## Table of defect formation energy, maximum gap near the Fermi level and outward shift of the neighbours for point defects in crystals that contain mercury

I ran r2SCAN calculations in the unnamed plane-wave code for 12 point defects in crystals that contain mercury and collected their defect formation energy, maximum gap near the Fermi level and outward shift of the neighbours in the table below.

| crystal | crystal structure | defect | defect formation energy (eV) | max. gap near the Fermi level (eV) | mean outward shift of neighbours (Å) |
|---|---|---|---|---|---|
| CdHg2Se3 | P3m1 | Hg-on-Se antisite (next to 4 Hg), cell of 24 atoms | 1.8 | 0.386 | 0.1 |
| HgZnTe2 | P6_3mc | Hg-on-Zn antisite, cell of 32 atoms | 0.7 | 0.329 | 0.1 |
| Cd3HgTe2SeS | Cm | Hg vacancy, cell of 31 atoms | 2.2 | 0.758 | −0.2 |
| HgP4 | P2_1/c | Hg vacancy, cell of 39 atoms | 1.6 | 0.915 | −0.2 |
| Zn3Hg3Te2Se3S | P31m | Hg-on-Zn antisite, cell of 36 atoms | 1.0 | 0.311 | 0.2 |
| Zn2Hg3Te4Se | R3m | Se-on-Hg antisite (site 2 of 3), cell of 30 atoms | 1.5 | 0.452 | 0.0 |
| Zn3CdHg3Te7 | R3m | Hg-on-Zn antisite (site 1 of 3), cell of 42 atoms | 0.6 | 0.290 | 0.1 |
| Mg4Hg2Te3Se3 | P3m1 | Mg-on-Hg antisite (next to 4 Te), cell of 48 atoms | −1.8 | 0.231 | 0.0 |
| ZnHgO2 | P3m1 | O vacancy (4-fold site), cell of 35 atoms | 2.5 | 0.607 | 0.0 |
| Cd3Hg2Se2S3 | R3m | Hg-on-Se antisite (next to 4 Hg), cell of 40 atoms | 2.0 | 0.688 | 0.1 |
| ZnCdHg2Te4 | I-4 | Zn-on-Hg antisite (site 2 of 2), cell of 32 atoms | −0.6 | 0.491 | −0.1 |
| MgHgS2 | P-4m2 | S vacancy, cell of 31 atoms | 2.4 | 1.912 | −0.2 |

The O vacancy in ZnHgO2 has the highest defect formation energy in the table, at 2.5 eV, and the Mg-on-Hg antisite in Mg4Hg2Te3Se3 the lowest defect formation energy, at −1.8 eV. Crystals with a larger maximum gap near the Fermi level tend to have a higher defect formation energy as well, though not in every case. Not every crystal fits. Compared with the O vacancy in ZnHgO2, the Hg vacancy in HgP4 has a larger maximum gap near the Fermi level (0.915 eV versus 0.607 eV) but a lower defect formation energy (1.6 eV versus 2.5 eV). Taking only the 7 crystals that contain tellurium, I get a mean defect formation energy of 0.5 eV, compared with 2.1 eV for all other entries.

Defect energies are given for neutral defects, with atoms exchanged with the pure elements.